Listed below are 7 crystals of space group P3m1 together with their mean nearest-neighbour distance and effective electron mass, as obtained from calculations with rVV10 in the unnamed code.

```
crystal     mean nearest-neighbour distance (Å)  electron mass (mₑ)
GeBiSb3S7                                 2.751                0.21
GeBi3SbS7                                 2.777                0.23
ZnPbSe2                                   2.614                0.34
Sc2Ge2SeS4                                2.661                0.35
Sn4SeS7                                   2.637                0.38
Pt4SeS3O4                                 2.263                0.56
Al4TeSeS2                                 2.469                0.63
```

The effective electron mass and the mean nearest-neighbour distance show a broad tendency to run in opposite directions. Crystals with a larger effective electron mass mostly have a smaller mean nearest-neighbour distance. The trend does not hold for all pairs. The effective electron mass of GeBi3SbS7 is larger than that of GeBiSb3S7 (0.23 mₑ against 0.21 mₑ), but its mean nearest-neighbour distance is larger (2.777 Å against 2.751 Å).